For 17 crystals of space group Amm2 that contain sulfur, the transverse speed of sound and mean nearest-neighbour distance listed here come from calculations with PBEsol, carried out in VASP. The mean atomic mass shown alongside follows from the formula alone and is not a calculated result.

| crystal | transverse speed of sound (km/s) | mean atomic mass (u) | mean nearest-neighbour distance (Å) |
|---|---|---|---|
| Zn4TeS3 | 2.54 | 60.66 | 2.3600 |
| MgZn2CdS4 | 2.50 | 49.46 | 2.3615 |
| Zn4TeSeS2 | 2.43 | 66.53 | 2.3870 |
| Mg2ZnCdSeS3 | 2.33 | 50.19 | 2.4282 |
| Mg4GaInAg2S8 | 2.27 | 47.12 | 2.3993 |
| Zn4Te2SeS | 2.24 | 78.47 | 2.4417 |
| Mg3ZnTeSe2S | 2.14 | 56.99 | 2.5191 |
| RbNbS3 | 2.12 | 54.91 | 2.4994 |
| Mg2Cd2SeS3 | 2.11 | 56.07 | 2.4849 |
| Y3BiSeSO4 | 2.10 | 65.07 | 2.4027 |
| ZnCd2HgS4 | 1.89 | 77.38 | 2.4296 |
| ZnCd3Se3S | 1.83 | 83.95 | 2.5122 |
| Cd4SeS3 | 1.83 | 78.10 | 2.5386 |
| ZnCdHg2S4 | 1.76 | 88.40 | 2.4303 |
| ZnCd3TeSe2S | 1.72 | 90.03 | 2.5541 |
| Cd4TeSeS2 | 1.70 | 90.04 | 2.5818 |
| ZnCd3Te3S | 1.62 | 102.18 | 2.6253 |

- In most cases, the crystals with the larger mean nearest-neighbour distance turn out to be the ones with the lower transverse speed of sound.
- Not every crystal follows suit. Although Mg3ZnTeSe2S exceeds ZnCdHg2S4 in mean nearest-neighbour distance, with 2.5191 Å against 2.4303 Å, its transverse speed of sound of 2.14 km/s is higher than that of ZnCdHg2S4, which is 1.76 km/s.
- The 10 crystals in the table that contain cadmium have a mean transverse speed of sound of 1.93 km/s, compared with 2.26 km/s for the rest.
- Mg2ZnCdSeS3 and ZnCdHg2S4 are almost identical in mean nearest-neighbour distance, at 2.4282 Å and 2.4303 Å, yet their transverse speed of sound differs clearly: 2.33 km/s against 1.76 km/s.
- At one end of the range stands Zn4TeS3, whose transverse speed of sound of 2.54 km/s is the highest here. At the other end is ZnCd3Te3S, with 1.62 km/s.